## Computed degree of spin polarisation near the Fermi level, lattice parameter a and net spin moment per atom for crystals of the CdI2 type

The table below lists the degree of spin polarisation near the Fermi level, lattice parameter a and net spin moment per atom of 12 crystals of the CdI2 type, all calculated with PBE in VASP.

```
crystal  degree of spin polarisation (%)  a (Å)  net moment per atom (μB)
Ni2Rh                                 50   2.61                     0.700
CoRu2                                  5   2.65                     0.415
Ni2Pt                                 76   2.66                     0.532
Mg2Co                                 33   2.95                     0.409
MnFe2                                 52   4.00                     1.722
Fe2Pt                                 65   2.76                     1.982
NiIr2                                 10   2.70                     0.070
CoGe2                                 21   3.03                     0.133
Co2Pd                                 63   2.63                     1.264
CoCu2                                 56   2.52                     0.496
CoIr2                                 18   2.69                     0.516
Al2Co                                  9   2.78                     0.169
```

At the top end of the lattice parameter a range sits MnFe2 with 4.00 Å, and at the bottom end sits CoCu2 with 2.52 Å. No clear pattern connects degree of spin polarisation near the Fermi level with lattice parameter a across the table.